Calculations with UPET at the PET-MAD-S 1.6 level supply the distance to the site's neighbours, change in volume per atom and substitution energy of the 7 vanadium-doped crystals assembled in the table.

\begin{tabular}{lrrrrr}
\hline
crystal & crystal structure & defect & mean distance to neighbours (Å) & change in volume (\%) & substitution energy (eV) \\
\hline
HfTi2TaSi8 & Pm & V-doped, cell of 24 atoms & 2.6517 & -1.1 & 0.9 \\
Mo & bcc & V-doped, cell of 32 atoms & 2.7163 & -0.7 & -0.5 \\
W4Mo & R-3m & V-doped, cell of 35 atoms & 2.7264 & -0.4 & -0.4 \\
TiAg & P4/nmm & V-doped, cell of 32 atoms & 2.8500 & -0.6 & 0.5 \\
Nb3S4 & P6\_3/m & V-doped, cell of 28 atoms & 2.5554 & -1.1 & 0.5 \\
Sc4InN3 & P6\_3/mmc & V-doped, cell of 48 atoms & 2.0325 & -1.1 & 1.9 \\
CaMo2PbO8 & I-4 & V-doped, cell of 24 atoms & 1.7303 & -4.3 & 0.5 \\
\hline
\end{tabular}

Of the crystals in the table, V-doped W4Mo has the largest change in volume per atom, at −0.4 %, while V-doped CaMo2PbO8 has the smallest, at −4.3 %. On the whole, the distance to the site's neighbours and the change in volume per atom rise together: where the distance to the site's neighbours is larger, the change in volume per atom is usually larger too. One departure from the trend concerns V-doped TiAg and V-doped W4Mo. Although the distance to the site's neighbours of V-doped TiAg is larger, at 2.8500 Å compared with 2.7264 Å, its change in volume per atom is smaller, −0.6 % against −0.4 %.